### Computed band gaps for a set of crystals that contain lead

We calculated the band gaps of 8 crystals that contain lead with GLLB-SC in GPAW 26.7.0. The results are collected in the table below. Before these calculations, the structures had been relaxed with PBE, which is a different method. Unlike the other columns, the mean atomic mass is fixed by the formula and needs no calculation.

| crystal | structure | band gap (eV) | mean atomic mass (u) |
|---|---|---|---|
| BaPbAsI | Pmm2 | 0.965 | 137 |
| HfTiPb2S6 | Pmm2 | 1.470 | 83 |
| ZrPbS3 | Pnma | 2.476 | 79 |
| SnPbO3 | R32 | 2.871 | 75 |
| CdPbF4 | P4/mmm | 5.219 | 66 |
| NbAlPb2O6 | P4/mmm | 2.225 | 63 |
| PbTiO3 | Amm2 | 3.605 | 61 |
| SrTi2PbO6 | I4mm | 3.566 | 49 |

The table shows a tendency for the band gap to decrease as the mean atomic mass increases. Some crystals do not fit this tendency. SnPbO3 and NbAlPb2O6 do not follow this tendency. SnPbO3 has the higher mean atomic mass (75 u against 63 u), but its band gap is larger (2.871 eV against 2.225 eV). Of all crystals in the table, CdPbF4 has the largest band gap and BaPbAsI the smallest. This type of calculation does not establish that all of these crystals can be made, and some of them have never existed outside calculations.